# Band gap, ionisation energy and electron affinity across sheets that contain tin

So we have 11 sheets that contain tin. For each, the table shows the band gap, ionisation energy and electron affinity, calculated with HSE06@PBE. The code was GPAW. The structures weren't relaxed with the same method. That was done beforehand with rev-vdW-DF2.

| crystal | form | band gap (eV) | ionisation energy (eV) | electron affinity (eV) |
|---|---|---|---|---|
| SnSO4 | 2 layers | 5.0 | 8.8 | 3.814 |
| GeSnO2 | single layer | 2.6 | 6.2 | 3.675 |
| GeSn3O4 | single layer | 3.8 | 6.1 | 2.350 |
| PtSnP2Se6 | 2 layers | 1.3 | 5.8 | 4.439 |
| MgSnO2 | single layer | 2.8 | 5.8 | 2.970 |
| SnAsSe3 | single layer | 1.0 | 5.5 | 4.550 |
| SnPbO2 | 4 layers | 1.4 | 5.2 | 3.730 |
| SnBiSbTe4 | single layer | 0.9 | 5.0 | 4.100 |
| Sn2BiSb3Te8 | single layer | 0.9 | 4.9 | 4.078 |
| GeSnTe2 | single layer | 1.1 | 4.6 | 3.590 |
| SnPb2O3 | 2 layers | 2.0 | 4.5 | 2.505 |

Now compare the ionisation energy with the band gap. A higher ionisation energy mostly comes with a larger band gap. Here's an exception. The ionisation energy of SnAsSe3, 5.5 eV, is higher than the 4.5 eV of SnPb2O3. Even so, the band gap of SnAsSe3 is smaller: 1.0 eV, where SnPb2O3 has 2.0 eV.